## Calculated band gap and formation energy for crystals that contain zirconium

The 12 crystals that contain zirconium in the table come with their band gap and formation energy. These are PBE results from Quantum ESPRESSO 7.5. The mean atomic mass follows directly from each formula.

| crystal | mean atomic mass (u) | band gap (eV) | formation energy (eV/atom) |
|---|---|---|---|
| ZrHf5N6 (P-6m2) | 89.0 | 0.00 | -1.7035 |
| ZrHfCu6B (P4mm) | 73.5 | 0.00 | -0.0173 |
| ZrHfC2 (R-3m) | 73.4 | 0.00 | -0.9611 |
| Zr2SnPbO6 (Pmm2) | 60.4 | 1.70 | -2.4257 |
| Sr2ZrPbO6 (Pmm2) | 57.0 | 0.82 | -2.4320 |
| Sr2ZrHfO6 (Amm2) | 54.1 | 3.59 | -3.2604 |
| CaZr2PbO6 (Pmm2) | 52.6 | 3.29 | -2.8143 |
| RbZr2InO6 (I-42m) | 47.9 | 1.72 | -2.5263 |
| ZrAl2PbO6 (I-42m) | 44.8 | 2.09 | -2.5235 |
| ZrTiS4 (P2_1/m) | 44.6 | 0.63 | -1.3420 |
| ZrVN2 (Pmmn) | 42.5 | 0.00 | -1.2959 |
| ZrNb2B6 (R-3m) | 38.0 | 0.00 | -0.8259 |

- Crystals with a larger band gap mostly have a lower formation energy.
- Compare Zr2SnPbO6 (band gap 1.70 eV, formation energy -2.4257 eV/atom) with Sr2ZrPbO6 (band gap 0.82 eV, formation energy -2.4320 eV/atom). Here the crystal with the larger band gap has the higher formation energy.
- 6 crystals in the table contain oxygen. Their mean band gap is 2.20 eV, compared with 0.10 eV for the remaining ones.